GPAW calculations at the PBE level were carried out for 16 films with (11-20) faces that contain tellurium, and the resulting ionisation energy and minimum direct gap are tabulated below. The geometries used here had been relaxed with PBEsol.

```
crystal               crystal structure                    film  ionisation energy (eV)  minimum direct gap (eV)
ZnCdTeSe(11-20)                    P3m1                   4.3 Å                     5.7                      2.6
Mg4TeSeS2(11-20)                   P3m1                   8.4 Å                     5.9                      2.5
Zn2TeS(11-20)                      P3m1                   6.1 Å                     5.6                      2.3
Zn2Cd2TeS3(11-20)                     –  8 Å, Te at the surface                     5.8                      2.2
Cd2TeSe(11-20)                     P3m1                   4.4 Å                     5.7                      2.2
MgHgTeSe(11-20)                    P3m1                   8.9 Å                     5.7                      1.4
Cd2HgTe2Se(11-20)                  P3m1                   6.7 Å                     5.2                      1.3
Hg2TeS(11-20)                      P3m1                   6.6 Å                     5.4                      1.2
Sn2PbTe2Se(11-20)                  P3m1                   4.4 Å                     4.5                      1.1
LiScTe2(11-20)                      R3m                   6.9 Å                     5.1                      1.1
Ge2SnTe2Se(11-20)                  P3m1                   8.4 Å                     4.5                      0.8
ZnTe(11-20)                      P6_422                   7.8 Å                     4.3                      0.7
GeTe(11-20)                         R3m                  10.4 Å                     4.6                      0.7
Zn5Si5Te2C5S3(11-20)                  –  8 Å, Te at the surface                     4.5                      0.7
GaInTe2(11-20)                     R-3m                   4.2 Å                     5.0                      0.4
In2TeC(11-20)                       R3m                   5.9 Å                     4.4                      0.4
```

For the 4 crystals that contain cadmium, the minimum direct gap averages 2.1 eV, whereas the remaining crystals average 1.1 eV. The minimum direct gap is mostly larger where the ionisation energy is higher. Against this trend, the minimum direct gap of GaInTe2(11-20) (0.4 eV) is smaller than that of Sn2PbTe2Se(11-20) (1.1 eV), even though the ionisation energy of GaInTe2(11-20) (5.0 eV) is higher than that of Sn2PbTe2Se(11-20) (4.5 eV).